# Crystals of space group P2_1 that contain germanium: volume per atom and lattice parameter b

Below are the volume per atom and lattice parameter b of 13 crystals of space group P2_1 that contain germanium. None of these values is measured: each was calculated with PBE, using the unnamed plane-wave code.

| crystal | volume per atom (Å³) | b (Å) |
|---|---|---|
| Ru4Si3Ge | 13.6 | 4.78 |
| CoIrGe2 | 14.1 | 4.83 |
| Mn2SiGe | 12.2 | 4.61 |
| CoPtSiGe | 14.1 | 4.47 |
| Co2SiGe | 11.7 | 4.53 |
| CoNiSiGe | 11.9 | 4.55 |
| Co4Si3Ge | 11.3 | 4.48 |
| CoIrSiGe | 13.1 | 4.65 |
| Mo2SiGe | 15.1 | 4.94 |
| GeSnO4 | 17.2 | 4.94 |
| SiGeO4 | 15.5 | 5.11 |
| CoPdSiGe | 13.9 | 4.58 |
| MnFeGe2 | 13.1 | 4.71 |

At the top of the range for lattice parameter b is SiGeO4, with 5.11 Å. At the bottom is CoPtSiGe, with 4.47 Å. There is a general tendency for the volume per atom to rise with the lattice parameter b: a larger lattice parameter b mostly goes with a larger volume per atom. The trend does not hold everywhere. Compare Mn2SiGe and CoPtSiGe, with a lattice parameter b of 4.61 Å and 4.47 Å respectively. Although Mn2SiGe has the larger lattice parameter b, its volume per atom of 12.2 Å³ is smaller than the 14.1 Å³ found for CoPtSiGe. Averaged over the 7 crystals that contain cobalt, the lattice parameter b is 4.58 Å. The remaining crystals average 4.85 Å.